Results for crystals of three elements: effective electron mass, band gap and mean nearest-neighbour distance

The effective electron mass, band gap and mean nearest-neighbour distance in the following table are calculated values. They were obtained with SCAN in VASP 6.6.1 for 9 crystals of three elements.

| crystal | structure | electron mass (mₑ) | band gap (eV) | mean nearest-neighbour distance (Å) |
|---|---|---|---|---|
| CsGaF4 | I-4m2 | 0.60 | 6.466 | 1.9941 |
| SiGeO4 | P321 | 0.57 | 4.483 | 1.6569 |
| Al3InO6 | R3 | 0.39 | 4.449 | 1.8897 |
| MgCd2S3 | Imm2 | 0.21 | 2.196 | 2.4709 |
| RbPbBr3 | cubic perovskite | 0.21 | 1.886 | 3.1906 |
| Au3AsSe3 | R3c | 0.26 | 1.268 | 2.4169 |
| B5SbAs4 | R3m | 0.29 | 0.805 | 2.0776 |
| YIn5N6 | P31m | 0.11 | 0.766 | 2.1683 |
| GeSn5N8 | F-43m | 0.11 | 0.691 | 2.0561 |

As a tendency, a crystal with a larger effective electron mass also has a larger band gap. Not every pair fits. Take B5SbAs4 (effective electron mass 0.29 mₑ, band gap 0.805 eV) and MgCd2S3 (effective electron mass 0.21 mₑ, band gap 2.196 eV): B5SbAs4 has the larger effective electron mass, yet its band gap is smaller. The largest band gap in the table belongs to CsGaF4 and the smallest band gap to GeSn5N8.